The table below lists the ionisation energy, minimum direct gap and electron affinity of 13 films that contain selenium, all calculated with LAK in VASP 6.6.1. Before these calculations, the structures had been relaxed with another method, LDA.

| crystal | crystal structure | film | ionisation energy (eV) | minimum direct gap (eV) | electron affinity (eV) |
|---|---|---|---|---|---|
| Ge2Pb5Se7(110) | – | 15 Å, Ge at the surface | 5.12 | 0.372 | 5.0 |
| Cd2Pb5Se7(110) | – | 15 Å, Cd at the surface | 4.96 | 0.932 | 4.5 |
| Sn2Pb5Se7(110) | – | 15 Å, Sn at the surface | 4.83 | 0.485 | 4.3 |
| Ge3Se2O4(101) | – | 7 Å, Se at the surface | 5.49 | 1.271 | 4.3 |
| TlSe(101) | I4/mcm | 10.3 Å | 5.20 | 1.128 | 4.3 |
| CdSe(10-10) | wurtzite | 14.8 Å | 5.92 | 1.774 | 4.1 |
| Ag2Se(100) | Cmcm | 6.8 Å | 5.41 | 1.577 | 4.0 |
| PbSe(110) | – | 15 Å, Pb at the surface | 4.52 | 0.544 | 4.0 |
| BeSe(110) | zinc blende | 5.4 Å | 6.39 | 3.036 | 3.8 |
| CdPbTeSe(11-20) | R3m | 8.5 Å | 4.86 | 1.612 | 3.6 |
| Bi3SbTe5Se(010) | Cm | 4.3 Å | 4.70 | 1.326 | 3.4 |
| Zn3Cd2Se2S3(11-20) | R3m | 3.9 Å | 6.19 | 2.881 | 3.3 |
| Zn2TeSe(11-20) | P3m1 | 8.2 Å | 5.68 | 2.682 | 3.0 |

Of all the crystals in the table, Ge2Pb5Se7(110) has the largest electron affinity, at 5.0 eV, and Zn2TeSe(11-20) the smallest electron affinity, at 3.0 eV. Crystals with a larger electron affinity tend to have a smaller minimum direct gap, although the trend is not strict. One exception is worth pointing out: Ge3Se2O4(101) has a larger electron affinity than PbSe(110) (4.3 eV against 4.0 eV), but its minimum direct gap is larger, 1.271 eV compared with 0.544 eV. It helps to split the table in two. Of the crystals, 3 contain tellurium, and their mean electron affinity is 3.3 eV, whereas the other crystals have a mean of 4.2 eV.